Calculations with PET-OMat-S, performed in UPET, yield the shear modulus, volume per atom, Poisson's ratio and elastic constant C12 of the 8 crystals of the CsCl type listed below.

```
crystal  shear modulus (GPa)  volume per atom (Å³)  Poisson's ratio  C12 (GPa)
TiMo                       7                  15.8             0.48      152.4
ZrCu                      24                  17.4             0.40      108.3
CuRu                      68                  12.9             0.35      200.4
VMn                      115                  11.9             0.28      111.8
TiOs                     133                  14.8             0.27      143.2
LaAl                      30                  27.5             0.25       39.4
SrHg                      18                  32.3             0.24       16.4
LiIn                      19                  19.8             0.24       23.4
```

A higher Poisson's ratio goes, as a rule, with a higher elastic constant C12. A counterexample is provided by ZrCu and TiOs. The Poisson's ratio is 0.40 for ZrCu and 0.27 for TiOs, so that of ZrCu is higher. The elastic constant C12 is 108.3 GPa for ZrCu and 143.2 GPa for TiOs, so that of ZrCu is lower.